A computational survey of maximum zone-centre phonon frequency without LO shift and volume per atom in crystals that contain silicon

The table lists the maximum zone-centre phonon frequency without LO shift and volume per atom of 18 crystals that contain silicon, calculated at the PET-OMAD-S+D3(BJ) level with UPET. Unlike the other columns, the mean atomic mass is determined by the formula alone and not by the calculations.

```
crystal     structure  max. phonon at Γ, no LO shift (cm⁻¹)  volume per atom (Å³)  mean atomic mass (u)
CdAu2SiTe4      I-42m                                342.79                29.319                   131
MgSiN2          I-42d                                872.93                10.416                    20
Si4SnC5           R3m                                917.49                11.197                    29
HfSi5N8            Pm                               1104.17                11.262                    31
ZrSi5N8            Pm                               1096.52                11.305                    25
Si2GeSn3N8         Pm                                964.33                13.108                    43
CdSiAs2         I-42d                                393.99                23.001                    73
TiSiC2           P3m1                                839.34                11.365                    25
Zr3Si3N8           C2                                932.34                11.514                    34
CdSiP2          I-42d                                492.91                20.343                    51
Si2GeN4        P2_1/m                               1015.14                10.943                    26
CdSiBi2         I-42d                                300.61                31.738                   140
Si7GeC8            Pm                                900.54                10.351                    23
MgSiN2            R3m                               1044.35                10.653                    20
SiPbP2            R3m                                521.00                24.071                    74
Ru4Si3Ge           R3                                438.58                12.755                    70
Hf2SiN4         I-42d                                856.82                11.899                    63
SiSe2          P6_222                                494.83                30.098                    62
```

- Of all entries, CdSiBi2 shows the largest volume per atom, 31.738 Å³, whereas the volume per atom of Si7GeC8, 10.351 Å³, is the smallest.
- The mean atomic mass generally follows the volume per atom, being higher in crystals whose volume per atom is larger.
- This tendency is not without exceptions. Although SiSe2 has the larger volume per atom (30.098 Å³ against 23.001 Å³ for CdSiAs2), its mean atomic mass of 62 u is lower than that of CdSiAs2, 73 u.
- For the 4 entries that contain cadmium, the mean volume per atom amounts to 26.100 Å³, as against 13.638 Å³ for the rest.